### Crystals that contain silicon: mean nearest-neighbour distance and Poisson's ratio

With PET-MAD-S 1.6 in UPET 0.3.1, we calculate the mean nearest-neighbour distance and Poisson's ratio of 14 crystals that contain silicon and list them below.

```
crystal      structure  mean nearest-neighbour distance (Å)  Poisson's ratio
ZnAg2SiS4          I-4                               2.2705           0.3898
TiNbSi2         P4/mmm                               2.5454           0.3358
SiSn2Pb5          P3m1                               2.8228           0.3314
Cd3Os4Si3         C2/m                               2.5182           0.3164
Si2Ge3SnN8          P1                               1.7879           0.2903
Zr3TiPt4Si4         Pm                               2.5446           0.2894
Si2GeSn5         I-42m                               2.6590           0.2865
VSiC2             P3m1                               1.9046           0.2845
VWSiC             Pmm2                               2.2255           0.2839
TaSi              Cmmm                               2.5731           0.2760
ZrHf3Si2N2          Pm                               2.3507           0.2529
SiGe3Sn2        Cmc2_1                               2.4866           0.2360
Zr3HfSi8           P-1                               2.5633           0.1998
TiTa2Si6          C222                               2.5474           0.1648
```

The mean nearest-neighbour distance is largest for SiSn2Pb5 and smallest for Si2Ge3SnN8: 2.8228 Å against 1.7879 Å. Here the mean nearest-neighbour distance gives no clear guide to the Poisson's ratio. With a mean nearest-neighbour distance of 2.5454 Å for TiNbSi2 and 2.5474 Å for TiTa2Si6, the two are close. Their Poisson's ratio is not: 0.3358 and 0.1648.